**A comparison of volume per atom, formation energy and density among crystals that contain oxygen**

For 15 crystals that contain oxygen, the volume per atom, formation energy and density were calculated with MACE-MPA-0 using MACE, and the results are collected in the following table.

| crystal | volume per atom (Å³) | formation energy (eV/atom) | density (g/cm³) |
|---|---|---|---|
| HfNbPb2O6 (P4/mmm) | 14.1 | -2.39 | 9.18 |
| HfTiPb2O6 (I4/m) | 13.4 | -2.58 | 9.16 |
| ZrHfPb2O6 (Pmm2) | 14.9 | -2.65 | 8.70 |
| LaLuO3 (C2/m) | 14.8 | -3.63 | 8.12 |
| LiHf2SbO6 (I-42m) | 13.1 | -2.70 | 7.37 |
| La4Si3O12 (R-3m) | 11.1 | -3.20 | 6.56 |
| Ba2NaReO6 (Fm-3m) | 14.9 | -2.42 | 6.48 |
| Zn3CdSn2O8 (Imm2) | 12.7 | -1.61 | 6.28 |
| In2CdSiO6 (P-6m2) | 13.4 | -1.67 | 5.80 |
| Ba3CaNb2O9 (P-3m1) | 15.3 | -3.04 | 5.65 |
| YAl2Cu3O6 (C2/m) | 11.9 | -2.24 | 5.00 |
| MgZn3O4 (P-43m) | 12.3 | -1.87 | 4.78 |
| La2O3 (P6/mmm) | 22.9 | -3.36 | 4.73 |
| YScO3 (Imma) | 12.9 | -3.62 | 4.69 |
| K3NaTe2O6 (P-3) | 19.2 | -1.64 | 3.54 |

Within this set, the volume per atom of a crystal gives little indication of its formation energy. Comparing ZrHfPb2O6 with LaLuO3 is instructive here: their volume per atom differs only slightly, 14.9 Å³ against 14.8 Å³, while their formation energy is clearly different, -2.65 eV/atom against -3.63 eV/atom. It should be kept in mind that such calculations say nothing about whether each of these crystals can be made. Some are known only on paper.